Calculated values of band gap and mean nearest-neighbour distance for crystals that contain scandium

For 10 crystals that contain scandium, the table gives the band gap and mean nearest-neighbour distance. The values come from calculations with HSE06, carried out in VASP.

| crystal | band gap (eV) | mean nearest-neighbour distance (Å) |
|---|---|---|
| Sc2AlGa4InAs8 (Pm) | 1.2 | 2.4916 |
| Sc2SeC (R3m) | 1.5 | 2.2436 |
| Sc4Cu3AgO8 (R-3m) | 3.6 | 1.9428 |
| Sc2Ge2O7 (C2/m) | 6.4 | 1.8021 |
| ScRhTe (half-Heusler) | 1.1 | 2.7084 |
| ScCuSe2 (R-3m) | 2.0 | 2.3760 |
| ScSe (rock salt) | 0.0 | 2.7191 |
| LaScAu2O4 (C2/m) | 3.3 | 2.0700 |
| Mg2ScCuS4 (Pmm2) | 1.8 | 2.3846 |
| Mg2ScCuS4 (Amm2) | 1.6 | 2.3852 |

The band gap ranges from 0.0 eV for ScSe to 6.4 eV for Sc2Ge2O7. Crystals with a larger mean nearest-neighbour distance tend to have a smaller band gap. The tendency does not hold for Mg2ScCuS4 (Pmm2) and Sc2SeC. Although the mean nearest-neighbour distance is larger for Mg2ScCuS4 (Pmm2), at 2.3846 Å compared with 2.2436 Å, its band gap of 1.8 eV is larger than the 1.5 eV of Sc2SeC. The 3 crystals that contain oxygen have a mean band gap of 4.4 eV. The others average 1.3 eV.